For 7 gallium interstitials, the density of states near the Fermi level and maximum shift of a host atom shown below come from calculations with PBEsol, run in GPAW.

| crystal | crystal structure | defect | DOS within 0.4 eV of the Fermi level (states/eV per atom) | max. shift of a host atom (Å) |
|---|---|---|---|---|
| Hf5Ga3 | P6_3/mcm | Ga interstitial, cell of 33 atoms | 0.785 | 0.257 |
| Al11Ga | Amm2 | Ga interstitial, cell of 37 atoms | 0.406 | 0.664 |
| YGa2 | P6/mmm | Ga interstitial, cell of 25 atoms | 0.350 | 1.231 |
| SrAl2Ga2 | Imm2 | Ga interstitial, cell of 26 atoms | 0.308 | 1.143 |
| Ga2Cu | P4/mmm | Ga interstitial, cell of 25 atoms | 0.263 | 0.204 |
| Ga2SbAs | P3m1 | Ga interstitial, cell of 37 atoms | 0.189 | 0.144 |
| Ga3Sb2As | P3m1 | Ga interstitial, cell of 25 atoms | 0.131 | 0.141 |

The Ga interstitial in YGa2 tops the list for maximum shift of a host atom with 1.231 Å, while the Ga interstitial in Ga3Sb2As comes last with 0.141 Å. As a rule, density of states near the Fermi level and maximum shift of a host atom rise together in this table. Not every pair fits. With a density of states near the Fermi level of 0.785 states/eV per atom, the Ga interstitial in Hf5Ga3 is ahead of the Ga interstitial in YGa2 at 0.350 states/eV per atom, but its maximum shift of a host atom of 0.257 Å is smaller than the 1.231 Å of the Ga interstitial in YGa2.